The table lists 10 crystals of four elements. For each, the Poisson's ratio, elastic constant C44 and longitudinal speed of sound come from MACE-MPA-0 calculations run in MACE 0.3.16.

```
crystal      structure  Poisson's ratio  C44 (GPa)  longitudinal speed of sound (km/s)
Cd3TeSeS          P3m1            0.346         12                                3.34
BaYAg2O5        P4/mmm            0.355         13                                4.39
Zn4Cd3HgSe8        R3m            0.336         15                                3.53
GaCd2AgS4        I-42m            0.355         25                                4.05
Ti3CoRuMo         P4mm            0.345         46                                5.84
ZnSn2PbO6           R3            0.315         54                                5.36
MgTiBi2O6          R-3            0.244         54                                4.88
Ba2ScBiO6       P4/mmm            0.241         58                                5.41
YSc3AlN5           R3m            0.221        130                                8.92
CrFe2Co2Ni7      P-4m2            0.275        136                                6.37
```

Of the crystals in the table, CrFe2Co2Ni7 has the highest elastic constant C44, 136 GPa, and Cd3TeSeS the lowest elastic constant C44, 12 GPa. As a tendency, a higher elastic constant C44 goes with a higher longitudinal speed of sound. Not every pair follows the tendency. ZnSn2PbO6 has a higher elastic constant C44 than Ti3CoRuMo (54 GPa against 46 GPa), yet its longitudinal speed of sound of 5.36 km/s is lower than the 5.84 km/s of Ti3CoRuMo. Of the crystals, 3 contain cadmium. Their mean elastic constant C44 is 17 GPa, that of the others 70 GPa.